For 11 crystals of space group R3m that contain selenium, we calculated the longitudinal speed of sound, volume per atom and Poisson's ratio using PET-OMat-S as implemented in UPET 0.3.1, and the results are collected here.

| crystal | longitudinal speed of sound (km/s) | volume per atom (Å³) | Poisson's ratio |
|---|---|---|---|
| Mg2Cd3SeS4 | 4.432 | 25.65 | 0.3464 |
| CuPtSeO | 4.088 | 14.67 | 0.3594 |
| MgZn4Te2Se3 | 3.921 | 26.71 | 0.3083 |
| Zn7Te5Se2 | 3.702 | 27.86 | 0.2923 |
| CuSnTeSe | 3.467 | 23.55 | 0.3594 |
| Cd7Te5Se2 | 3.177 | 34.45 | 0.3323 |
| MgHgTeSe | 3.163 | 31.92 | 0.3352 |
| ZnPbSeS | 3.118 | 26.65 | 0.3416 |
| Na3SbSe3S | 2.726 | 26.46 | 0.3244 |
| Hg7Te5Se2 | 2.671 | 35.18 | 0.3166 |
| Rb4MoSeS3 | 2.645 | 35.41 | 0.2800 |

Crystals with a larger volume per atom tend to have a lower Poisson's ratio. For Cd7Te5Se2 and MgZn4Te2Se3 the pattern is reversed: Cd7Te5Se2 leads in volume per atom (34.45 Å³ against 26.71 Å³), yet its Poisson's ratio is higher (0.3323 against 0.3083). The Poisson's ratio shows no steady trend as one element moves down its group (Zn7Te5Se2 0.2923, Cd7Te5Se2 0.3323, Hg7Te5Se2 0.3166).